# Computed lattice parameter b and lattice parameter a of crystals of space group P2_1 that contain germanium

Calculated with PBE in CP2K 2026.2, the lattice parameter b and lattice parameter a of 13 crystals of space group P2_1 that contain germanium are collected in the table below.

```
crystal	b (Å)	a (Å)
Ni4Si3Ge	5.703	5.2863
SiGeN2O	5.022	5.4101
PdPtGe2	5.018	5.1263
PdIrGe2	5.008	4.9795
PdMoGe2	4.938	5.0213
CoIrGe2	4.869	4.8733
NiRuGe2	4.857	4.7705
Ru2SiGe	4.834	4.8228
Pd2SiGe	4.754	5.0056
NiRuSiGe	4.688	4.6878
CoNiSiGe	4.591	4.5720
Ni2SiGe	4.544	4.6570
Co2SiGe	4.532	4.5328
```

With 5.4101 Å, SiGeN2O has the largest lattice parameter a listed, while Co2SiGe has the smallest at 4.5328 Å. Lattice parameter b and lattice parameter a tend to rise together here: a larger lattice parameter a mostly comes with a larger lattice parameter b. One exception is Pd2SiGe: its lattice parameter a is larger than that of CoIrGe2 (5.0056 Å against 4.8733 Å), yet its lattice parameter b is smaller (4.754 Å against 4.869 Å).